Calculated volume per atom and minimum optical phonon frequency of crystals of space group R-3m that contain tellurium

We report the volume per atom and minimum optical phonon frequency of 16 crystals of space group R-3m that contain tellurium, calculated at the SevenNet-l3i5 level with SevenNet.

```json
[
  {"crystal": "MnNiTe2", "volume per atom (Å³)": 19.774, "min. optical phonon at Γ (cm⁻¹)": 86.24},
  {"crystal": "InCuTe2", "volume per atom (Å³)": 25.412, "min. optical phonon at Γ (cm⁻¹)": 35.33},
  {"crystal": "Eu2TeSe", "volume per atom (Å³)": 32.425, "min. optical phonon at Γ (cm⁻¹)": 62.29},
  {"crystal": "Gd2TeSe", "volume per atom (Å³)": 27.645, "min. optical phonon at Γ (cm⁻¹)": 77.67},
  {"crystal": "Zr2TeS3", "volume per atom (Å³)": 25.829, "min. optical phonon at Γ (cm⁻¹)": 46.17},
  {"crystal": "ZnSnTe2", "volume per atom (Å³)": 28.201, "min. optical phonon at Γ (cm⁻¹)": -71.59},
  {"crystal": "LuTeF", "volume per atom (Å³)": 23.545, "min. optical phonon at Γ (cm⁻¹)": 29.22},
  {"crystal": "LiInTe2", "volume per atom (Å³)": 27.848, "min. optical phonon at Γ (cm⁻¹)": 31.33},
  {"crystal": "Ge5Te2S3", "volume per atom (Å³)": 22.852, "min. optical phonon at Γ (cm⁻¹)": -134.75},
  {"crystal": "AlInTe2", "volume per atom (Å³)": 29.332, "min. optical phonon at Γ (cm⁻¹)": 51.65},
  {"crystal": "ZnPbTe2", "volume per atom (Å³)": 29.389, "min. optical phonon at Γ (cm⁻¹)": -59.60},
  {"crystal": "Sn5Te2S3", "volume per atom (Å³)": 27.721, "min. optical phonon at Γ (cm⁻¹)": -79.56},
  {"crystal": "Li2Pd3TeO8", "volume per atom (Å³)": 12.531, "min. optical phonon at Γ (cm⁻¹)": -226.22},
  {"crystal": "LaTaTe2O2", "volume per atom (Å³)": 20.792, "min. optical phonon at Γ (cm⁻¹)": 39.68},
  {"crystal": "Pd3Bi2Te2", "volume per atom (Å³)": 22.930, "min. optical phonon at Γ (cm⁻¹)": -42.13},
  {"crystal": "LiAlTe2", "volume per atom (Å³)": 24.922, "min. optical phonon at Γ (cm⁻¹)": 49.87}
]
```

Among all entries, MnNiTe2 has the highest minimum optical phonon frequency at 86.24 cm⁻¹, while Li2Pd3TeO8 has the lowest at -226.22 cm⁻¹. The tabulated values show no consistent link between minimum optical phonon frequency and volume per atom.

Imaginary phonon frequencies appear in the table with a negative sign, and they mark the structure as not stable in this form.